Table of change in volume per atom, distance to the site's neighbours and density of states near the Fermi level for lead-doped crystals

The following table covers 14 lead-doped crystals and gives their change in volume per atom, distance to the site's neighbours and density of states near the Fermi level as calculated with PBEsol in GPAW.

<table>
<tr><th>crystal</th><th>crystal structure</th><th>defect</th><th>change in volume (%)</th><th>mean distance to neighbours (Å)</th><th>DOS within 0.4 eV of the Fermi level (states/eV per atom)</th></tr>
<tr><td>Li5In4</td><td>P-3m1</td><td>Pb-doped, cell of 36 atoms</td><td>1.038</td><td>3.15</td><td>0.17</td></tr>
<tr><td>MgGa3</td><td>P6_3/mmc</td><td>Pb-doped, cell of 24 atoms</td><td>3.552</td><td>3.11</td><td>0.43</td></tr>
<tr><td>AlGa</td><td>R-3m</td><td>Pb-doped, cell of 50 atoms</td><td>2.003</td><td>3.02</td><td>0.39</td></tr>
<tr><td>InBi</td><td>zinc blende</td><td>Pb-doped, cell of 32 atoms</td><td>1.081</td><td>3.02</td><td>0.15</td></tr>
<tr><td>Al</td><td>P6_3/mmc</td><td>Pb-doped, +2% biaxial strain in the (0001) plane, cell of 36 atoms</td><td>2.115</td><td>2.99</td><td>0.41</td></tr>
<tr><td>Nb3Ga</td><td>Pm-3n</td><td>Pb-doped, cell of 32 atoms</td><td>1.483</td><td>2.96</td><td>1.22</td></tr>
<tr><td>Al5Cu</td><td>P-3m1</td><td>Pb-doped, cell of 24 atoms</td><td>4.214</td><td>2.89</td><td>0.40</td></tr>
<tr><td>Al2GaAs3</td><td>C2/m</td><td>Pb-doped, cell of 30 atoms</td><td>2.525</td><td>2.87</td><td>0.43</td></tr>
<tr><td>MoGe2</td><td>I4/mmm</td><td>Pb-doped, +1% biaxial strain in the (001) plane, cell of 27 atoms</td><td>2.678</td><td>2.86</td><td>0.33</td></tr>
<tr><td>CdPt3</td><td>Cu3Au type</td><td>Pb-doped, cell of 32 atoms</td><td>0.913</td><td>2.85</td><td>0.80</td></tr>
<tr><td>GeSn</td><td>P3m1</td><td>Pb-doped, cell of 24 atoms</td><td>2.477</td><td>2.82</td><td>0.16</td></tr>
<tr><td>Rh2Bi</td><td>antifluorite</td><td>Pb-doped, cell of 24 atoms</td><td>-0.066</td><td>2.67</td><td>0.58</td></tr>
<tr><td>AlMoB</td><td>Cmcm</td><td>Pb-doped, cell of 30 atoms</td><td>2.610</td><td>2.55</td><td>0.26</td></tr>
<tr><td>ScTaC2</td><td>R-3m</td><td>Pb-doped, cell of 28 atoms</td><td>2.762</td><td>2.37</td><td>0.24</td></tr>
</table>

These results do not tie the change in volume per atom to the density of states near the Fermi level in any consistent way. For the 4 crystals that contain gallium, the density of states near the Fermi level averages 0.62 states/eV per atom. The rest average 0.35 states/eV per atom.